The distance to the site's neighbours and substitution energy of arsenic-doped crystals that contain germanium

Calculations with PET-OMat-S in UPET gave the distance to the site's neighbours and substitution energy of 12 arsenic-doped crystals that contain germanium. These values are collected in the table.

| crystal | crystal structure | defect | mean distance to neighbours (Å) | substitution energy (eV) |
|---|---|---|---|---|
| ZnCu2GeS4 | Pmn2_1 | As-doped, cell of 32 atoms | 2.38 | 1.320 |
| GeSnSb4Te8 | – | As-doped, sheet, cell of 28 atoms | 2.95 | 0.656 |
| GeSb2Te2Se2 | R-3m | As-doped, cell of 28 atoms | 2.99 | 0.596 |
| SiGe2Sn | P3m1 | As-doped, cell of 36 atoms | 2.61 | 0.262 |
| Si7Ge8Sn | Cm | As-doped, cell of 32 atoms | 2.47 | 0.243 |
| Si7Ge | P-43m | As-doped, cell of 32 atoms | 2.44 | 0.242 |
| SiGe | Imm2 | As-doped, −1% biaxial strain in the (001) plane, cell of 32 atoms | 2.47 | 0.186 |
| Si3Ge4Sn | Amm2 | As-doped, cell of 32 atoms | 2.54 | −0.055 |
| Si3Ge3Sn2 | P3m1 | As-doped, cell of 32 atoms | 2.61 | −0.121 |
| Ta2W2Si7Ge | Cm | As-doped, cell of 48 atoms | 2.70 | −0.152 |
| Si4GeC3 | P-43m | As-doped, cell of 32 atoms | 2.24 | −0.772 |
| Zr3Ti3SiGe2 | P-62m | As-doped, cell of 54 atoms | 2.81 | −0.812 |

The distance to the site's neighbours ranges from 2.24 Å for As-doped Si4GeC3 to 2.99 Å for As-doped GeSb2Te2Se2. Sorting by the substitution energy does not sort the distance to the site's neighbours in any clear way. The mean distance to the site's neighbours is 2.54 Å for the 9 crystals that contain silicon. It is 2.77 Å for the remaining ones. Defect energies refer to exchange of atoms with the pure elements. The defects are neutral.